# Crystals that contain tungsten: volume per atom and density

Calculated values (r2SCAN, GPAW) of the volume per atom and density are tabulated for 14 crystals that contain tungsten. Mean atomic masses are taken from the formulas, not from the calculations.

| crystal | structure | volume per atom (Å³) | mean atomic mass (u) | density (g/cm³) |
|---|---|---|---|---|
| PtW | Pmma | 15.33 | 189.46 | 20.5 |
| ReW | CsCl type | 15.36 | 185.03 | 20.0 |
| HfW | CsCl type | 18.42 | 181.17 | 16.3 |
| InW | CsCl type | 17.82 | 149.33 | 13.9 |
| WMoN | I-4m2 | 12.00 | 97.93 | 13.5 |
| Hf2WMoN4 | P4mm | 10.87 | 86.60 | 13.2 |
| WC | wurtzite | 12.51 | 97.93 | 13.0 |
| Ta2WB6 | R-3m | 9.04 | 67.84 | 12.5 |
| Zr3W3C5 | Cm | 12.51 | 80.48 | 10.7 |
| Zr2W3Si4 | C2/m | 15.87 | 94.03 | 9.8 |
| IrW2MoO8 | Cmm2 | 11.04 | 65.32 | 9.8 |
| TiWO4 | Pmn2_1 | 10.81 | 49.28 | 7.6 |
| Sr2CaWO6 | I4/m | 13.88 | 49.52 | 5.9 |
| Ti3WO8 | C2/m | 10.73 | 37.95 | 5.9 |

Volume per atom: maximum for HfW (18.42 Å³), minimum for Ta2WB6 (9.04 Å³). As a rule, the mean atomic mass rises with the volume per atom in this table. Sr2CaWO6 and Hf2WMoN4 run against this. Sr2CaWO6 has the larger volume per atom (13.88 Å³ against 10.87 Å³), but its mean atomic mass, 49.52 u, is lower than the 86.60 u of Hf2WMoN4. Mean volume per atom: 11.30 Å³ for the 3 crystals that contain molybdenum, 13.84 Å³ for all others.